Here we collect 7 crystals that contain indium. For each, the volume per atom, minimum optical phonon frequency and maximum zone-centre phonon frequency without LO shift were calculated with PBEsol, using the unnamed plane-wave code.

```
crystal,structure,volume per atom (Å³),min. optical phonon at Γ (cm⁻¹),"max. phonon at Γ, no LO shift (cm⁻¹)"
Al3InO6,R-3,10.12,127.27,707.1
YGa2InO6,P-3m1,11.91,90.24,679.6
Y4InN5,R-3m,13.94,78.65,562.3
Sr3TaIn3Si2O14,P321,14.32,-88.65,944.8
AlGaIn2S6,R3,19.68,73.44,360.7
In6Pt,P4/mmm,23.99,16.84,147.9
In2AgBiSe2,I-4m2,30.64,20.05,185.9
```

In2AgBiSe2 has the largest volume per atom of the table, 30.64 Å³. At the other end is Al3InO6, with 10.12 Å³. Crystals with a larger volume per atom mostly have a lower minimum optical phonon frequency, although this is a tendency rather than a strict rule. An exception appears with In2AgBiSe2 and Sr3TaIn3Si2O14. The minimum optical phonon frequency of In2AgBiSe2 is higher (20.05 cm⁻¹, against -88.65 cm⁻¹ for Sr3TaIn3Si2O14), even though In2AgBiSe2 has the larger volume per atom (30.64 Å³, against 14.32 Å³). The 3 crystals that contain oxygen have a mean volume per atom of 12.12 Å³, while the others have a mean of 22.06 Å³. In the table of phonon frequencies, a negative entry stands for an imaginary frequency. Such a value tells us that the structure is not stable in this form.